Below are band gaps of 10 crystals that contain selenium. None of the values is measured. They were computed in VASP 6.6.1 with mBJ. Structure relaxation used a different method: rev-vdW-DF2. Unlike the other columns, the mean atomic mass is taken from the formula.

| crystal | structure | mean atomic mass (u) | band gap (eV) |
|---|---|---|---|
| Zn3SeC | R32 | 57 | 1.9 |
| W3MoSe8 | Pmm2 | 107 | 1.1 |
| WMo3Se8 | Imm2 | 92 | 1.0 |
| MoSe2 | P6_3/mmc | 85 | 1.0 |
| ZrHfPtSe6 | R3 | 104 | 1.0 |
| ZrPtSnSe6 | R3 | 98 | 0.9 |
| GeSnSe2 | Pma2 | 87 | 0.7 |
| Sn4SeS3 | Imm2 | 81 | 0.6 |
| SnSe | Cmcm | 99 | 0.5 |
| GeSnSe2 | P4mm | 87 | 0.3 |

No crystal here exceeds Zn3SeC in band gap, at 1.9 eV. None falls below GeSnSe2 (P4mm), at 0.3 eV. Knowing the mean atomic mass of a crystal here says little about its band gap. Of the crystals listed, 5 contain tin. On average, their band gap is 0.6 eV. For the others it is 1.2 eV.